# Crystals that contain tungsten: calculated Poisson's ratio and elastic constant C44

For 16 crystals that contain tungsten, the Poisson's ratio and elastic constant C44 were calculated with r2SCAN in the unnamed plane-wave code and are given in the table.

```
crystal,Poisson's ratio,C44 (GPa)
NbW2CN2 (P-6m2),0.2298,225
TaWSi2Ge2 (P4mm),0.1693,194
WMoSi2Ge2 (P4/mmm),0.1624,190
HfNb2WN4 (P-6m2),0.2644,155
WMoC (P3m1),0.2782,154
HfVWC2 (R3m),0.2405,145
Al5CuWMo (P4/mmm),0.2144,118
Al5AgWMo (P4/mmm),0.2382,101
TiTaAlW (F-43m),0.3506,95
HfWSi (P3m1),0.4028,89
TiAlRuW (F-43m),0.3677,89
WMoO6 (P4/mmm),0.2726,72
Ru2W (P-3m1),0.3543,69
TiTaW2 (P4/mmm),0.3700,67
WPbO4 (I4_1/amd),0.3924,15
Rb2WCl6 (Fm-3m),0.2835,10
```

- The values of Poisson's ratio span from 0.4028 for HfWSi down to 0.1624 for WMoSi2Ge2.
- Crystals with a higher elastic constant C44 tend to have a lower Poisson's ratio.
- Compared with Rb2WCl6, HfWSi goes against the tendency. Its elastic constant C44 is higher (89 GPa against 10 GPa), but its Poisson's ratio is higher (0.4028 against 0.2835).
- For the 3 crystals that contain titanium, the mean Poisson's ratio is 0.3628, against 0.2694 for the rest.